### Films that contain sulfur, calculated surface energy, electron affinity, ionisation energy and band gap

The table lists the surface energy, electron affinity, ionisation energy and band gap of 8 films that contain sulfur, calculated with PBEsol in VASP.

```json
[
  {"crystal": "In2CS(11-20)", "crystal structure": "R3m", "film": "3.8 Å", "surface energy (J/m²)": 0.73, "electron affinity (eV)": 4.173, "ionisation energy (eV)": 5.2, "band gap (eV)": 1.1},
  {"crystal": "CdPb4Te4S(11-20)", "crystal structure": "R3m", "film": "6.6 Å", "surface energy (J/m²)": 0.44, "electron affinity (eV)": 4.301, "ionisation energy (eV)": 4.5, "band gap (eV)": 0.2},
  {"crystal": "GaCuS2(110)", "crystal structure": "I-42d", "film": "3.8 Å", "surface energy (J/m²)": 0.44, "electron affinity (eV)": 3.547, "ionisation energy (eV)": 5.8, "band gap (eV)": 2.2},
  {"crystal": "Zn5TeSe2S2(010)", "crystal structure": "Imm2", "film": "4.0 Å", "surface energy (J/m²)": 0.34, "electron affinity (eV)": 3.326, "ionisation energy (eV)": 5.2, "band gap (eV)": 1.9},
  {"crystal": "Ge3TeSeS(010)", "crystal structure": "Cm", "film": "7.9 Å", "surface energy (J/m²)": 0.30, "electron affinity (eV)": 4.131, "ionisation energy (eV)": 4.9, "band gap (eV)": 0.7},
  {"crystal": "GaCuTeS(11-20)", "crystal structure": "R3m", "film": "4.0 Å", "surface energy (J/m²)": 0.27, "electron affinity (eV)": 3.718, "ionisation energy (eV)": 5.4, "band gap (eV)": 1.7},
  {"crystal": "MgPbS2(010)", "crystal structure": "Pmmn", "film": "14.2 Å", "surface energy (J/m²)": 0.23, "electron affinity (eV)": 3.298, "ionisation energy (eV)": 4.6, "band gap (eV)": 1.3},
  {"crystal": "Pb4TeSe2S(110)", "crystal structure": "P4mm", "film": "15.4 Å", "surface energy (J/m²)": 0.21, "electron affinity (eV)": 4.021, "ionisation energy (eV)": 4.4, "band gap (eV)": 0.4}
]
```

Ionisation energy and band gap tend to rise together in this table. An exception: In2CS(11-20), with ionisation energy 5.2 eV, has a band gap of 1.1 eV, while MgPbS2(010), with ionisation energy 4.6 eV, has 1.3 eV. So In2CS(11-20) has the higher ionisation energy, but its band gap is smaller. Of all entries, GaCuS2(110) has the highest ionisation energy, at 5.8 eV, and Pb4TeSe2S(110) the lowest, at 4.4 eV.